# Density and mean nearest-neighbour distance in crystals that contain tellurium

The density and mean nearest-neighbour distance of 7 crystals that contain tellurium were calculated with PBEsol, using Quantum ESPRESSO 7.5, and are collected in the table. The mean atomic mass is not a result of the calculations but follows directly from the chemical formula.

| crystal | structure | density (g/cm³) | mean atomic mass (u) | mean nearest-neighbour distance (Å) |
|---|---|---|---|---|
| Zn4TeSe2S | P-42m | 5.26 | 72 | 2.41 |
| Ga3CuAsPTe2 | I2_12_12_1 | 5.49 | 79 | 2.45 |
| Cd4Te3Se | Cm | 5.77 | 114 | 2.73 |
| Cu2SiTe3 | Imm2 | 5.80 | 90 | 2.53 |
| Cu2SnTe3 | Imm2 | 6.17 | 105 | 2.59 |
| Zn3Te2Se | P-3m1 | 6.94 | 88 | 2.73 |
| AuSbTeSe | R3m | 8.97 | 131 | 2.83 |

AuSbTeSe has the highest density in the table (8.97 g/cm³), and Zn4TeSe2S the lowest density (5.26 g/cm³). A higher density generally goes with a larger mean nearest-neighbour distance in this set. Comparing Cu2SnTe3 with Cd4Te3Se gives a counterexample. The density of Cu2SnTe3 (6.17 g/cm³) exceeds that of Cd4Te3Se (5.77 g/cm³), while the mean nearest-neighbour distance of Cu2SnTe3 (2.59 Å) is smaller than that of Cd4Te3Se (2.73 Å).